## Calculated density of states near the Fermi level and work function of films that contain silicon

Below are 17 films that contain silicon with their density of states near the Fermi level and work function. We computed them with LDA, using CP2K 2026.2. All crystal structures had been relaxed with PBEsol before these calculations.

| crystal | crystal structure | film | DOS within 0.2 eV of the Fermi level (states/eV per atom) | work function (eV) |
|---|---|---|---|---|
| MoSi2(100) | I4/mmm | 8.0 Å | 0.58 | 5.14 |
| TiNiSi2(100) | Pmn2_1 | 7.6 Å | 0.46 | 4.46 |
| CoNiSiGe(100) | P2_1 | 9.0 Å | 0.61 | 4.75 |
| NiSi(010) | Pmmn | 13.1 Å | 0.32 | 4.96 |
| Si3GeSnC3(11-20) | R3m | 5.0 Å | 0.29 | 4.69 |
| MgAl3Si2(010) | – | 7 Å, Si at the surface | 0.35 | 4.08 |
| Si3GeC2(100) | I-4m2 | 4.9 Å | 0.30 | 5.03 |
| TiVSi2Ge2(100) | C2 | 6.2 Å | 0.69 | 4.51 |
| Si5Ge3C2(100) | Imm2 | 7.0 Å | 0.16 | 4.69 |
| Si3Ge4C(010) | Cm | 7.5 Å | 0.13 | 4.61 |
| Si4GeC(11-20) | P3m1 | 7.2 Å | 0.24 | 4.80 |
| ZrSi(001) | Cmcm | 13.1 Å | 0.35 | 3.89 |
| TiNiSi(001) | Pnma | 7.0 Å | 1.03 | 4.05 |
| ZrCoNiSi2(100) | I-4m2 | 5.6 Å | 1.00 | 4.71 |
| CoNi2Si6(110) | Immm | 6.2 Å | 0.17 | 5.03 |
| CoNiSi4(100) | C2/m | 12.3 Å | 0.27 | 5.03 |
| Co2NiSi6(100) | Immm | 7.5 Å | 0.53 | 5.19 |

Of all crystals here, TiNiSi(001) has the highest density of states near the Fermi level (1.03 states/eV per atom) and Si3Ge4C(010) the lowest density of states near the Fermi level (0.13 states/eV per atom). We see no clear link between the work function and the density of states near the Fermi level here. Compare CoNiSiGe(100) and ZrCoNiSi2(100). Their work function is almost the same, 4.75 eV and 4.71 eV, but the density of states near the Fermi level differs: 0.61 states/eV per atom against 1.00 states/eV per atom. Of the crystals, 3 contain titanium. Their mean density of states near the Fermi level is 0.73 states/eV per atom, against 0.38 states/eV per atom for the others.